Here we collect the change in volume per atom, distance to the site's neighbours and substitution energy of 9 tin-doped crystals that contain lead. The values come from calculations with PBEsol, run in VASP.

| crystal | crystal structure | defect | change in volume (%) | mean distance to neighbours (Å) | substitution energy (eV) |
|---|---|---|---|---|---|
| PbAs2O6 | P-31m | Sn-doped, cell of 27 atoms | 0.0 | 2.0641 | 0.419 |
| PbCl2 | Pnma | Sn-doped, cell of 24 atoms | -0.2 | 2.9252 | 0.437 |
| SrYPb6 | Fm-3m | Sn-doped, cell of 32 atoms | -0.3 | 3.4156 | -0.132 |
| Zr5Pb3 | P6_3/mcm | Sn-doped, cell of 32 atoms | -0.3 | 3.0813 | -0.827 |
| MoPb2 | P6_422 | Sn-doped, cell of 27 atoms | -0.6 | 3.2239 | -0.769 |
| Cs2PbO3 | Cmc2_1 | Sn-doped, cell of 36 atoms | -0.9 | 2.0659 | -2.253 |
| PbO2 | P4_2/mnm | Sn-doped, cell of 24 atoms | -1.9 | 2.0926 | -2.419 |
| Ge2PbC3 | P3m1 | Sn-doped, cell of 24 atoms | 2.6 | 2.1789 | 0.424 |
| SiGe2Pb | R3m | Sn-doped, cell of 28 atoms | -0.7 | 2.6036 | -0.636 |

The substitution energy is highest for Sn-doped PbCl2, at 0.437 eV. It is lowest for Sn-doped PbO2, at -2.419 eV. The change in volume per atom and the substitution energy tend to rise together. A larger change in volume per atom usually goes with a higher substitution energy. An exception is Sn-doped Zr5Pb3. Its change in volume per atom of -0.3 % is larger than the -0.7 % of Sn-doped SiGe2Pb. Its substitution energy of -0.827 eV is lower than the -0.636 eV of Sn-doped SiGe2Pb. The 3 crystals that contain oxygen have a mean substitution energy of -1.418 eV. The others have a mean of -0.251 eV.

Only neutral defects are considered. The energies are for atoms exchanged with the pure elements.